For this table we took 10 crystals that contain zinc and ran PET-MAD-S 1.6+D3(BJ) calculations in UPET 0.3.1 to get their mean nearest-neighbour distance and density. Unlike the other columns, the mean atomic mass needed no calculation, since the formula fixed it.

| crystal | structure | mean atomic mass (u) | mean nearest-neighbour distance (Å) | density (g/cm³) |
|---|---|---|---|---|
| Ba2ZnMoO6 | Fm-3m | 53 | 2.1293 | 6.694 |
| Zn3HgTe2Se2 | Pmm2 | 101 | 2.5370 | 6.300 |
| Zr2Zn4SiGeN8 | P1 | 41 | 1.8848 | 5.685 |
| Zn2SiGeN4 | Pc | 36 | 1.8379 | 5.583 |
| ZnInAsSe | R3m | 84 | 2.4818 | 5.464 |
| ZnIn4CdSe8 | C2 | 91 | 2.5384 | 5.442 |
| ZnCd3Te2S2 | Cmm2 | 90 | 2.5122 | 5.382 |
| MgZn4Te4Se | Imm2 | 88 | 2.5980 | 5.248 |
| ZnCd2Cl6 | C2/m | 56 | 2.5382 | 3.952 |
| CaZnSeS | P3m1 | 54 | 2.4859 | 3.432 |

There was a rough trend: a larger mean nearest-neighbour distance tended to come with a higher mean atomic mass. MgZn4Te4Se and Zn3HgTe2Se2 were among the cases that broke the trend. With 2.5980 Å, MgZn4Te4Se had a mean nearest-neighbour distance that was larger than the 2.5370 Å of Zn3HgTe2Se2, and still its mean atomic mass of 88 u was lower than the 101 u of Zn3HgTe2Se2. ZnCd2Cl6 and ZnCd3Te2S2 broke the pattern too: ZnCd2Cl6 had the larger mean nearest-neighbour distance, 2.5382 Å against 2.5122 Å, yet its mean atomic mass was lower, 56 u against 90 u. ZnInAsSe had a mean nearest-neighbour distance of 2.4818 Å and CaZnSeS one of 2.4859 Å, nearly equal, yet the mean atomic mass of ZnInAsSe was 84 u and that of CaZnSeS was 54 u.